### Calculated shear modulus and product of resistivity and mean free path for crystals of space group P-6m2

The table lists shear modulus and product of resistivity and mean free path for 10 crystals of space group P-6m2, calculated with PBEsol in the unnamed code.

| crystal | shear modulus (GPa) | resistivity × mean free path (×10⁻¹⁶ Ω m²) |
|---|---|---|
| W2MoC3 | 279.08 | 21.0 |
| NbW2CN2 | 252.26 | 12.4 |
| VWN2 | 246.48 | 8.1 |
| NbMo2CN2 | 244.61 | 14.0 |
| Ta2MoN3 | 205.88 | 12.1 |
| TiNb2CN2 | 167.91 | 9.2 |
| NbAlC2 | 136.04 | 48.2 |
| Sr2NiCuAs2 | 41.32 | 24.9 |
| ZrTaCu2 | 40.43 | 13.8 |
| InCuAu2 | 17.62 | 12.8 |

No clear link between shear modulus and product of resistivity and mean free path appears in these data. For the 5 crystals that contain nitrogen, the product of resistivity and mean free path averages 11.2 ×10⁻¹⁶ Ω m². The remaining crystals average 24.1 ×10⁻¹⁶ Ω m². Of all entries, NbAlC2 has the largest product of resistivity and mean free path and VWN2 the smallest product of resistivity and mean free path, at 48.2 ×10⁻¹⁶ Ω m² and 8.1 ×10⁻¹⁶ Ω m².